Crystals that contain selenium and their volume per atom and density

I ran 12 crystals that contain selenium through VASP 6.6.1 at the PBE+D3(BJ) level. The table gives their volume per atom and density. I didn't calculate the mean atomic mass. It's taken from the formula of each crystal.

```
crystal,structure,volume per atom (Å³),mean atomic mass (u),density (g/cm³)
Li2Se,antifluorite,16.7,31,3.077
H2SeBr,P4/mmm,14.0,40,4.771
NaSe4,Pmmm,24.2,68,4.643
GaSe,P6_3/mmc,24.6,74,5.017
GeSe,R3m,24.1,76,5.225
ZrSe2,CdI2 type,24.4,83,5.664
Sn2SeO,R-3m,20.8,83,6.620
Sn8HSe8,F-43m,24.9,93,6.209
InSe,C2/m,25.9,97,6.212
SnSe,rock salt,26.7,99,6.147
SnSe,P-1,26.3,99,6.252
HfTeSe,P3m1,26.5,128,8.052
```

There is a rough trend. A higher mean atomic mass mostly comes with a larger volume per atom. GaSe and Sn2SeO are a counterexample. With 83 u against 74 u, Sn2SeO has the higher mean atomic mass. But its volume per atom is smaller: 20.8 Å³, against 24.6 Å³ for GaSe. Of all these crystals, SnSe (rock salt) has the largest volume per atom and H2SeBr the smallest. The values are 26.7 Å³ and 14.0 Å³.